## Calculated mean nearest-neighbour distance and layer spacing for sheets that contain arsenic

Listed below are 12 sheets that contain arsenic together with their mean nearest-neighbour distance and layer spacing. All values were obtained from PET-OMat-S+D3(BJ) calculations performed in UPET 0.3.1.

```
crystal                              form  mean nearest-neighbour distance (Å)  layer spacing (Å)
AsPS3                            4 layers                                2.166              4.763
GeAsSe                           2 layers                                2.415              5.856
Sn2AsPCl2                        3 layers                                2.431              6.378
SiPbAs2                          3 layers                                2.461              8.690
Hg3AsSe3SI                       2 layers                                2.529              4.880
Cd2AsI       turned 180°, I over a hollow                                2.690              7.253
ZrAsBr               parallel, As over As                                2.692              6.267
As2Te2S                          3 layers                                2.748              9.537
SbAsTeSe2                        3 layers                                2.781              9.365
BiAsTeSe2         turned 180°, Te over Bi                                2.833              9.685
Sb2As2Te5Se                      2 layers                                2.842              9.754
AsI3                             3 layers                                2.862              6.849
```

- Crystals with a larger layer spacing tend to have a larger mean nearest-neighbour distance as well, although the relation is not strict.
- The tendency does not hold for As2Te2S and AsI3. Although the layer spacing of As2Te2S is larger (9.537 Å compared with 6.849 Å), its mean nearest-neighbour distance, 2.748 Å, is smaller than that of AsI3, 2.862 Å.
- Of the crystals listed, 4 contain tellurium. Their mean layer spacing is 9.585 Å, against 6.367 Å for the remainder.
- The layer spacing ranges from 4.763 Å for AsPS3 to 9.754 Å for Sb2As2Te5Se.